## Crystals of space group C2/m that contain oxygen: effective hole mass, minimum direct gap and density

For 17 crystals of space group C2/m that contain oxygen, the effective hole mass, minimum direct gap and density were calculated with PBEsol using VASP 6.6.1 and are given below.

| crystal | hole mass (mₑ) | minimum direct gap (eV) | density (g/cm³) |
|---|---|---|---|
| Bi4BrNO4 | 1.0 | 0.489 | 9.230 |
| LiAg7O4 | 0.4 | 0.512 | 6.925 |
| In2CoAg3O6 | 1.2 | 0.569 | 7.430 |
| TaGaN2O | 0.7 | 1.209 | 8.164 |
| Cs2CuAgO2 | 0.8 | 1.255 | 4.759 |
| AgBiO2 | 1.6 | 1.874 | 8.068 |
| ZrGe3O8 | 1.5 | 1.932 | 5.909 |
| V2ZnO6 | 1.2 | 2.200 | 4.476 |
| SiGe3O8 | 1.3 | 2.238 | 5.740 |
| TaNO | 1.1 | 2.406 | 8.697 |
| Zr3SiO8 | 2.6 | 2.482 | 5.223 |
| Li3La2YO6 | 2.3 | 3.338 | 4.038 |
| Hf2Al2O7 | 1.6 | 3.431 | 6.603 |
| Y5ScTa2O14 | 2.5 | 3.449 | 6.416 |
| La4Y2O9 | 1.9 | 3.899 | 6.475 |
| Rb2MoO4 | 3.7 | 4.537 | 3.931 |
| K2WO4 | 3.0 | 4.736 | 4.242 |

In most cases, the effective hole mass is larger where the minimum direct gap is larger. One departure is seen for TaNO, whose minimum direct gap of 2.406 eV is larger than the 1.874 eV of AgBiO2, while its effective hole mass of 1.1 mₑ is smaller than the 1.6 mₑ of AgBiO2. For the 3 crystals that contain nitrogen, the mean effective hole mass amounts to 0.9 mₑ. For all others it is 1.8 mₑ.